The following table holds calculated values. It gives the mean nearest-neighbour distance and surface energy for 20 films that contain silicon. The calculations used SevenNet-0 in SevenNet.

<table>
<tr><th>crystal</th><th>crystal structure</th><th>film</th><th>mean nearest-neighbour distance (Å)</th><th>surface energy (J/m²)</th></tr>
<tr><td>SiGePb4(101)</td><td>P4/mmm</td><td>16.6 Å</td><td>3.050</td><td>0.25</td></tr>
<tr><td>Li2SiO3(110)</td><td>Cmc2_1</td><td>9.3 Å</td><td>1.714</td><td>0.92</td></tr>
<tr><td>ZrTiSi4(010)</td><td>Amm2</td><td>5.4 Å</td><td>2.531</td><td>1.71</td></tr>
<tr><td>LaAu2Si2(100)</td><td>I4/mmm</td><td>8.8 Å</td><td>2.631</td><td>0.70</td></tr>
<tr><td>ZrHfSi2(010)</td><td>P2_1/m</td><td>7.6 Å</td><td>2.571</td><td>1.96</td></tr>
<tr><td>ScCo2Si2(100)</td><td>I4/mmm</td><td>7.5 Å</td><td>2.369</td><td>1.88</td></tr>
<tr><td>CrSi(001)</td><td>P2_13</td><td>9.1 Å</td><td>2.340</td><td>1.80</td></tr>
<tr><td>WMoSi4(100)</td><td>C2/m</td><td>15.7 Å</td><td>2.581</td><td>1.16</td></tr>
<tr><td>HfSiC2(11-20)</td><td>P3m1</td><td>8.3 Å</td><td>1.908</td><td>1.95</td></tr>
<tr><td>NiRuSiGe(001)</td><td>P2_1</td><td>9.4 Å</td><td>2.378</td><td>1.07</td></tr>
<tr><td>Zn2SiO4(010)</td><td>Pbam</td><td>14.1 Å</td><td>1.859</td><td>0.82</td></tr>
<tr><td>PdSi(001)</td><td>Pnma</td><td>9.1 Å</td><td>2.468</td><td>1.12</td></tr>
<tr><td>RuSi(110)</td><td>CsCl type</td><td>16.5 Å</td><td>2.487</td><td>0.66</td></tr>
<tr><td>ZrNiRuSi2(100)</td><td>I-4m2</td><td>7.7 Å</td><td>2.415</td><td>1.63</td></tr>
<tr><td>Ti2Si3Ge(100)</td><td>C2</td><td>8.5 Å</td><td>2.568</td><td>1.13</td></tr>
<tr><td>Ta2Si(101)</td><td>I4/mcm</td><td>5.9 Å</td><td>2.572</td><td>2.38</td></tr>
<tr><td>Ge2SiN4(010)</td><td>P2_1/m</td><td>7.6 Å</td><td>1.747</td><td>2.03</td></tr>
<tr><td>W2Si3Ge(010)</td><td>Amm2</td><td>9.1 Å</td><td>2.549</td><td>1.06</td></tr>
<tr><td>SnSiO4(110)</td><td>C222_1</td><td>15.8 Å</td><td>1.695</td><td>0.50</td></tr>
<tr><td>LaScSi(100)</td><td>I4/mmm</td><td>4.3 Å</td><td>2.806</td><td>0.92</td></tr>
</table>

In this table, the mean nearest-neighbour distance and the surface energy show no clear relation.